The table lists 7 crystals that contain lead with their net spin moments per atom, calculated with MS2 in VASP. A relaxation with PBE preceded these calculations and fixed the structures. The mean atomic mass needs no calculation beyond the formula itself.

| crystal | structure | mean atomic mass (u) | net moment per atom (μB) |
|---|---|---|---|
| TiNbPb2O6 | P4/mmm | 65.12 | 0.1 |
| ZrRuPb2O6 | C2/m | 70.27 | 0.2 |
| Mn6GePb | P4/mmm | 76.18 | 1.8 |
| ZnRePb2O6 | Fm-3m | 76.20 | 0.1 |
| CeTaPb2O6 | R3 | 83.15 | 0.1 |
| Mn2Pb2AsP | P4mm | 105.03 | 0.0 |
| Mn2PbSb | P-6m2 | 109.71 | 1.7 |

Knowing the mean atomic mass of a crystal in this table says little about its net spin moment per atom.